Calculated volumes per atom of crystals of space group P3_121

Below are 7 crystals of space group P3_121 with their volumes per atom. The values come from r2SCAN calculations in the unnamed code. The mean atomic mass is fixed by the formula and is not an output of the calculations.

```
crystal	volume per atom (Å³)	mean atomic mass (u)
Y	33.37	89
Bi	34.43	209
Co	10.91	59
SiO2	12.62	20
Pd	14.96	106
TiO2	18.04	27
Be	7.80	9
```

Where the mean atomic mass is higher, the volume per atom is mostly larger too. Co and SiO2 go against this: Co has the higher mean atomic mass (59 u against 20 u), yet its volume per atom is smaller (10.91 Å³ against 12.62 Å³).